For 17 crystals of space group Cc that contain nitrogen, we calculated the mean nearest-neighbour distance and lattice parameter c with PET-OMat-S in UPET 0.3.1, and the results are listed in the table.

```
crystal   mean nearest-neighbour distance (Å)  c (Å)
In5AsP3N                               2.4360   7.09
Ga3As2N                                2.1587   6.45
Ga3P2N                                 2.1235   6.29
ZrHf3N2                                2.2367   6.23
Hf3TiN2                                2.1763   6.12
HfGe2N4                                1.8683   5.90
AlIn2N3                                1.9976   5.86
Ge2SiN4                                1.7924   5.84
WMoN2                                  2.1749   5.74
Si2GeN4                                1.7622   5.73
RuWN2                                  2.0455   5.69
TiMoN2                                 2.1319   5.52
AlGa2N3                                1.9231   5.51
YAlGaN3                                1.9719   5.23
ZnInSiN3                               1.8632   5.23
YZnSiN3                                1.8747   5.13
SiGeN2O                                1.7066   5.03
```

If we sort the table by mean nearest-neighbour distance, In5AsP3N comes out on top with 2.4360 Å and SiGeN2O at the bottom with 1.7066 Å. A larger lattice parameter c usually goes with a larger mean nearest-neighbour distance in this table. This is a tendency, and it has exceptions. HfGe2N4 and TiMoN2 run against this: HfGe2N4 has the larger lattice parameter c (5.90 Å against 5.52 Å), yet its mean nearest-neighbour distance is smaller (1.8683 Å against 2.1319 Å). Look also at Ge2SiN4 and YAlGaN3. The lattice parameter c is larger for Ge2SiN4, with 5.84 Å against 5.23 Å for YAlGaN3. The mean nearest-neighbour distance of Ge2SiN4, however, is smaller: 1.7924 Å for Ge2SiN4 against 1.9719 Å for YAlGaN3.